Values of formation energy, density, band gap and volume per atom in a set of crystals of space group C2

Below are PBEsol values of formation energy, density, band gap and volume per atom for 8 crystals of space group C2, all calculated with VASP.

```
crystal       formation energy (eV/atom)  density (g/cm³)  band gap (eV)  volume per atom (Å³)
In6BiSbAs2P2                       −0.09             5.73            0.0                 29.72
GeSnSe2S2                          −0.29             4.22            1.5                 27.09
Al2Ga3InSb6                         0.02             6.53            0.0                 23.48
In4Cu3AgS8                         −0.45             4.89            0.0                 21.52
Ga5Sb3N2                           −0.07             6.19            0.0                 19.91
Ti2SnO6                            −2.47             3.09            3.6                 18.53
YSc2AlN4                           −1.71             4.78            0.3                 11.37
Li4C2SO5                           −1.70             2.08            3.6                 10.91
```

Al2Ga3InSb6 has the highest density (6.53 g/cm³) and Li4C2SO5 the lowest density (2.08 g/cm³). In most cases, the larger the band gap, the lower the density.